A table of crystals of three elements with their maximum zone-centre phonon frequency without LO shift, density and elastic constant C13

Using MACE 0.3.16 with MACE-MPA-0+D3(BJ), the maximum zone-centre phonon frequency without LO shift, density and elastic constant C13 were calculated for each of 9 crystals of three elements, and the table records the results.

| crystal | structure | max. phonon at Γ, no LO shift (cm⁻¹) | density (g/cm³) | C13 (GPa) |
|---|---|---|---|---|
| RbScH4 | I-4m2 | 1345.96 | 2.375 | 6 |
| Zr2SeS3 | P-3m1 | 315.52 | 4.344 | 12 |
| Zn5TeC2 | P-62m | 616.88 | 5.941 | 26 |
| BeSnAs2 | R3m | 424.69 | 5.208 | 38 |
| CaZnO2 | R3m | 495.47 | 3.849 | 67 |
| Y4As2O3 | P-6m2 | 495.20 | 5.371 | 71 |
| YSc4N5 | R-3m | 647.52 | 4.741 | 83 |
| MgHfO3 | R32 | 678.68 | 7.233 | 99 |
| Hf3Si3N8 | P-6 | 821.30 | 6.608 | 99 |

As a rule, though not without exceptions, the crystals with the higher elastic constant C13 were also those with the higher density. For YSc4N5 compared with Zn5TeC2, the tendency was reversed. The elastic constant C13 was 83 GPa against 26 GPa, while the density was 4.741 g/cm³ against 5.941 g/cm³, so YSc4N5 had the higher elastic constant C13 and still the lower density. Taking only the 3 crystals that contain oxygen, we obtained a mean elastic constant C13 of 79 GPa, compared with 44 GPa for all others.